# Results for crystals that contain nickel: Poisson's ratio, density, mean nearest-neighbour distance and shear modulus

Values of Poisson's ratio, density, mean nearest-neighbour distance and shear modulus were calculated for 7 crystals that contain nickel using MACE-MPA-0 in MACE 0.3.16 and are tabulated here.

| crystal | structure | Poisson's ratio | density (g/cm³) | mean nearest-neighbour distance (Å) | shear modulus (GPa) |
|---|---|---|---|---|---|
| Ni2CuO3 | Cmmm | 0.3009 | 6.65 | 2.1115 | 92.0 |
| CoNi2Cu | R3m | 0.3029 | 8.92 | 2.4822 | 85.3 |
| Al3NiPtRu | P4mm | 0.3219 | 9.01 | 2.5630 | 76.4 |
| Ni3Cu3Sn2 | P-6m2 | 0.3299 | 9.19 | 2.6021 | 49.6 |
| NiAgPt2Si4 | Pm | 0.3555 | 9.31 | 2.4000 | 43.9 |
| MnFeNi3Pt3 | P-4m2 | 0.3103 | 13.57 | 2.6120 | 91.7 |
| NiIrRu2 | P3m1 | 0.2813 | 14.06 | 2.5999 | 148.0 |

Crystals with a higher shear modulus tend to have a lower Poisson's ratio, though not without exception. MnFeNi3Pt3 is an exception to this: its shear modulus is higher than that of CoNi2Cu (91.7 GPa against 85.3 GPa), yet its Poisson's ratio is higher (0.3103 against 0.3029). Of the crystals listed, 3 contain platinum. Their mean Poisson's ratio is 0.3292, while the others average 0.3038. At 0.3555, the Poisson's ratio of NiAgPt2Si4 is the highest in the set. The Poisson's ratio of NiIrRu2, 0.2813, is the lowest.